**Minimum direct gap, mean nearest-neighbour distance and density of crystals that contain mercury**

For 8 crystals that contain mercury, minimum direct gap, mean nearest-neighbour distance and density were calculated with LAK, using VASP 6.6.1. The table gives the results. No calculation went into the mean atomic mass. It is taken from the formula.

| crystal | structure | mean atomic mass (u) | minimum direct gap (eV) | mean nearest-neighbour distance (Å) | density (g/cm³) |
|---|---|---|---|---|---|
| Rb2HgF4 | I4/mmm | 63.9 | 3.90 | 2.399 | 5.10 |
| KHgCl3 | cubic perovskite | 69.2 | 1.62 | 2.885 | 3.80 |
| MgHgS2 | R3m | 72.3 | 1.31 | 2.493 | 4.79 |
| Cd2HgS3 | I-4m2 | 86.9 | 1.05 | 2.591 | 5.35 |
| MgHgTeSe | Pmm2 | 107.9 | 0.80 | 2.706 | 5.52 |
| MgHgSe2 | R3m | 95.7 | 0.77 | 2.624 | 5.50 |
| MgHgTe2 | R3m | 120.0 | 0.50 | 2.848 | 5.50 |
| CdHg3S4 | R3m | 105.3 | 0.25 | 2.606 | 6.39 |

Of all entries, CdHg3S4 shows the highest density (6.39 g/cm³) and KHgCl3 the lowest (3.80 g/cm³). Sorting by minimum direct gap brings out an inverse trend. A larger minimum direct gap generally means a lower density. MgHgTeSe and MgHgTe2 go against this. MgHgTeSe has the larger minimum direct gap (0.80 eV against 0.50 eV), yet its density is higher: 5.52 g/cm³ against 5.50 g/cm³.